Density of states near the Fermi level and defect formation energy in a set of point defects in crystals that contain molybdenum

Using PBE in GPAW, the density of states near the Fermi level and defect formation energy were calculated for 14 point defects in crystals that contain molybdenum, and these values make up the table below.

<table>
<tr><th>crystal</th><th>crystal structure</th><th>defect</th><th>DOS within 0.4 eV of the Fermi level (states/eV per atom)</th><th>defect formation energy (eV)</th></tr>
<tr><td>HfMoC</td><td>Pnma</td><td>Mo vacancy, cell of 23 atoms</td><td>0.583</td><td>3.696</td></tr>
<tr><td>ZrMoTe8</td><td>P422</td><td>Mo vacancy, cell of 39 atoms</td><td>0.428</td><td>1.923</td></tr>
<tr><td>InMo6As</td><td>Pm-3</td><td>H interstitial, cell of 33 atoms</td><td>0.552</td><td>0.617</td></tr>
<tr><td>TiMoC</td><td>P3m1</td><td>Ti-on-Mo antisite, cell of 27 atoms</td><td>0.638</td><td>-0.545</td></tr>
<tr><td>MoGe2</td><td>I4/mmm</td><td>Ge vacancy, cell of 26 atoms</td><td>0.440</td><td>1.825</td></tr>
<tr><td>MoN</td><td>P6_3/mmc</td><td>H interstitial, cell of 33 atoms</td><td>0.427</td><td>1.749</td></tr>
<tr><td>HfTi2MoC4</td><td>P2/m</td><td>Hf-on-Mo antisite, cell of 32 atoms</td><td>0.321</td><td>-1.530</td></tr>
<tr><td>ScTaMo4</td><td>F-43m</td><td>Mo-on-Ta antisite, cell of 24 atoms</td><td>0.595</td><td>0.776</td></tr>
<tr><td>TaMoCN</td><td>P3m1</td><td>N vacancy, cell of 35 atoms</td><td>0.389</td><td>2.743</td></tr>
<tr><td>MoTe2</td><td>–</td><td>Mo-on-Te antisite (site 1 of 2), sheet, cell of 36 atoms</td><td>0.339</td><td>4.410</td></tr>
<tr><td>MoSiGe</td><td>Pmn2_1</td><td>Ge vacancy (10-fold site), cell of 23 atoms</td><td>0.398</td><td>3.252</td></tr>
<tr><td>GaMo3</td><td>Pm-3n</td><td>Mo-on-Ga antisite, cell of 32 atoms</td><td>0.554</td><td>1.678</td></tr>
<tr><td>TiMo3N4</td><td>P-6m2</td><td>Mo vacancy (site 2 of 2), cell of 31 atoms</td><td>0.424</td><td>1.066</td></tr>
<tr><td>WMoSi2Ge2</td><td>Cm</td><td>W-on-Mo antisite, cell of 36 atoms</td><td>0.197</td><td>0.562</td></tr>
</table>

In this table, the defect formation energy and the density of states near the Fermi level do not seem to be related in any clear way.